### Young's modulus, longitudinal speed of sound and effective hole mass across crystals that contain arsenic, calculated values

The Young's modulus, longitudinal speed of sound and effective hole mass of 13 crystals that contain arsenic are tabulated below. I obtained them from calculations with PBE, carried out in the unnamed code. The mean atomic mass in the table is not a calculated result. It follows directly from the chemical formula.

| crystal | structure | Young's modulus (GPa) | mean atomic mass (u) | longitudinal speed of sound (km/s) | hole mass (mₑ) |
|---|---|---|---|---|---|
| CaBe2AsP | C2/m | 129 | 32.80 | 6.745 | 0.2 |
| Al2AsP | P-4m2 | 109 | 39.96 | 6.649 | 0.3 |
| Li6BiAs | P4/mmm | 62 | 40.69 | 4.078 | 0.3 |
| Al4SbAsP2 | Amm2 | 99 | 45.82 | 6.114 | 0.3 |
| Al4SbAsP2 | Pm | 99 | 45.82 | 6.106 | 0.2 |
| LiGaAsCl | I2_12_12_1 | 30 | 46.76 | 3.558 | 0.8 |
| Al4SbAs2P | Cm | 95 | 51.31 | 5.730 | 0.2 |
| Zn2Ge2AsP3 | C2 | 113 | 55.48 | 5.497 | 0.1 |
| Al2GaIn3As3P3 | P31m | 85 | 65.49 | 4.916 | 0.1 |
| Al3In3Sb2As3P | P31m | 73 | 77.06 | 4.472 | 0.1 |
| OsAsP | Pmn2_1 | 325 | 98.71 | 5.988 | 1.1 |
| Ba2Cd2BiAsF2 | P2_1/m | 49 | 102.67 | 3.108 | 0.3 |
| Tl3AsSeS2 | Cm | 11 | 118.74 | 1.614 | 0.7 |

I find the highest longitudinal speed of sound for CaBe2AsP, 6.745 km/s, and the lowest longitudinal speed of sound for Tl3AsSeS2, 1.614 km/s. Longitudinal speed of sound and Young's modulus broadly move together. Most crystals with a higher longitudinal speed of sound also have a higher Young's modulus. An example against the trend: Al2AsP has a higher longitudinal speed of sound than OsAsP, 6.649 km/s compared with 5.988 km/s, and still a lower Young's modulus, 109 GPa compared with 325 GPa. The same happens with Al4SbAsP2 (Amm2) and Zn2Ge2AsP3. Although Al4SbAsP2 (Amm2) has the higher longitudinal speed of sound (6.114 km/s versus 5.497 km/s), its Young's modulus is lower: 99 GPa against 113 GPa for Zn2Ge2AsP3. I compared Al4SbAsP2 (Pm) and OsAsP: the longitudinal speed of sound is 6.106 km/s for Al4SbAsP2 (Pm) and 5.988 km/s for OsAsP, nearly equal, while the Young's modulus is 99 GPa for Al4SbAsP2 (Pm) and 325 GPa for OsAsP. I split the table into the 9 crystals that contain phosphorus and the remainder. The mean longitudinal speed of sound is 5.802 km/s in the first group and 3.090 km/s in the second.